**Work function and density of states near the Fermi level of films with (100) faces that contain oxygen**

The following table collects work function and density of states near the Fermi level for 12 films with (100) faces that contain oxygen. These are calculated values, obtained with PBEsol using GPAW.

```
crystal	crystal structure	film	work function (eV)	DOS within 0.2 eV of the Fermi level (states/eV per atom)
Ir2SO3(100)	–	9 Å, S at the surface	5.38	0.495
Ta3W3Se2O10(100)	–	10 Å, Se at the surface	4.38	0.451
CuBiTeO(100)	P4/nmm	4.0 Å	3.79	0.128
TaCrO4(100)	Cmmm	12.9 Å	4.92	0.334
IrO2(100)	rutile	6.7 Å	6.21	0.788
WO2(100)	–	10 Å, O at the surface	5.97	0.375
TiO(100)	C2/m	7.9 Å	3.30	0.695
MgCuO2(100)	Pmn2_1	8.3 Å	5.19	0.543
W2SeO3(100)	–	10 Å, Se at the surface	4.08	0.497
Ru5Se2O8(100)	–	11 Å, Se at the surface	5.06	0.506
WSO(100)	Cmmm	6.9 Å	5.07	0.775
BaSrRuO4(100)	I4mm	3.9 Å	2.63	0.704
```

Of all the crystals listed, IrO2(100) has the highest density of states near the Fermi level, at 0.788 states/eV per atom. The lowest density of states near the Fermi level belongs to CuBiTeO(100), at 0.128 states/eV per atom. No clear connection between the work function and the density of states near the Fermi level can be seen among the crystals listed. The work function is almost the same for Ru5Se2O8(100) and WSO(100), at 5.06 eV and 5.07 eV. Their densities of states near the Fermi level, 0.506 states/eV per atom and 0.775 states/eV per atom, differ clearly.